## Distance to the site's neighbours and density of states near the Fermi level for point defects in crystals that contain gold

Below are the distance to the site's neighbours and density of states near the Fermi level of 18 point defects in crystals that contain gold. These were computed, not measured. We used PBEsol as run in VASP.

| crystal | crystal structure | defect | mean distance to neighbours (Å) | DOS within 0.4 eV of the Fermi level (states/eV per atom) |
|---|---|---|---|---|
| AuPt3 | Cu3Au type | Fe-doped, cell of 32 atoms | 2.735 | 1.0 |
| Cu2AuSn3 | P6_3/mmc | In-doped, cell of 36 atoms | 2.763 | 0.3 |
| MnAuSn | half-Heusler | 12.5% Zn | 2.705 | 0.3 |
| Au | hcp | In-doped, cell of 36 atoms | 2.898 | 0.3 |
| LaAu | Cmcm | Zr-doped, cell of 24 atoms | 2.964 | 0.8 |
| AuSnBi | P3m1 | Al-doped, cell of 27 atoms | 2.575 | 0.5 |
| LiAu3 | Cu3Au type | 25% Pd | 2.842 | 0.3 |
| YAuSn | P6_3mc | 25% Cd | 2.962 | 0.3 |
| CuAuSn2 | R3 | Ga-doped, cell of 24 atoms | 2.775 | 0.4 |
| BeAu | P2_13 | 12.5% In | 2.728 | 0.2 |
| Au4Pt | R-3m | Zn-doped, cell of 35 atoms | 2.820 | 0.3 |
| MgAu2Sn2Pb | R3m | 25% Ge | 2.741 | 0.4 |
| AlGaAu | I-4m2 | 25% Ag, +4.5% biaxial strain in the (001) plane | 2.646 | 0.3 |
| In2Au | antifluorite | 25% Ag | 2.833 | 0.3 |
| AuSn | NiAs type | Ti-doped, cell of 32 atoms | 2.751 | 0.4 |
| Cu5AuSn6 | P-3m1 | 5.56% Sb | 2.750 | 0.3 |
| InAg3Au | R3m | 25% Hg, +1.5% biaxial strain in the (0001) plane | 2.959 | 0.3 |
| LaInAu | P-62m | Ag-doped, cell of 27 atoms | 2.981 | 0.6 |

No clear pattern connected density of states near the Fermi level with distance to the site's neighbours among these crystals. The mean distance to the site's neighbours was 2.924 Å for the 3 crystals that contain indium. It was 2.777 Å for all other crystals.